The table lists the calculated formation energy, mean nearest-neighbour distance, minimum optical phonon frequency and maximum zone-centre phonon frequency without LO shift of 9 crystals that contain boron, obtained at the r2SCAN level with VASP.

```
crystal	structure	formation energy (eV/atom)	mean nearest-neighbour distance (Å)	min. optical phonon at Γ (cm⁻¹)	max. phonon at Γ, no LO shift (cm⁻¹)
BPO4	I-4	-2.53	1.4743	237	1129.33
AlBN2	R3m	-1.14	1.6430	319	1024.89
GaBN2	P-4m2	-0.67	1.7085	341	944.06
B2PN	R3m	-0.34	1.6910	307	987.41
RuB2	Pmmn	-0.31	1.9335	138	830.80
ThB12	Fm-3m	-0.26	1.8312	250	962.87
B2SbAs	P-4m2	0.18	2.1486	161	680.36
AlBSb2	R3m	0.25	2.3982	63	554.49
VGe2B	P3m1	0.34	2.2008	147	515.28
```

Among these crystals, VGe2B had the highest formation energy, at 0.34 eV/atom, and BPO4 the lowest, at -2.53 eV/atom. Crystals with a higher formation energy mostly had a larger mean nearest-neighbour distance as well. Not every pair followed this tendency. B2PN had the higher formation energy (-0.34 eV/atom against -0.67 eV/atom for GaBN2), yet its mean nearest-neighbour distance was smaller: 1.6910 Å against 1.7085 Å.